# Crystals that contain aluminium: band gaps

The band gaps of 11 crystals that contain aluminium were calculated with GPAW at the GLLB-SC level and are collected in the table. The geometries used here come from an earlier relaxation with LDA. The mean atomic mass follows from the formula alone and needs no calculation.

| crystal | structure | mean atomic mass (u) | band gap (eV) |
|---|---|---|---|
| AlGa3Sb4 | Amm2 | 90.40 | 0.7 |
| Al3InSb4 | P-4m2 | 85.35 | 1.8 |
| AlInAs2 | P-4m2 | 72.91 | 1.7 |
| AlIn2As2P | Cm | 72.91 | 1.7 |
| InAlN2 | Pmn2_1 | 42.45 | 2.3 |
| ScAl2BiO6 | I-42m | 40.39 | 5.0 |
| Al2AsP | P-4m2 | 39.96 | 2.2 |
| GaAlP2 | P-4m2 | 39.66 | 2.6 |
| GaAlN2 | P3m1 | 31.18 | 4.8 |
| NbAlO4 | Cmmm | 30.65 | 3.6 |
| ScAlN2 | P-6m2 | 24.99 | 3.7 |

Crystals with a larger band gap tend to have a lower mean atomic mass. The tendency does not hold for ScAl2BiO6 against NbAlO4: the band gap is larger for ScAl2BiO6 (5.0 eV against 3.6 eV), whereas its mean atomic mass is higher (40.39 u against 30.65 u). Of these crystals, ScAl2BiO6 has the largest band gap, at 5.0 eV, whilst AlGa3Sb4 has the smallest band gap, at 0.7 eV.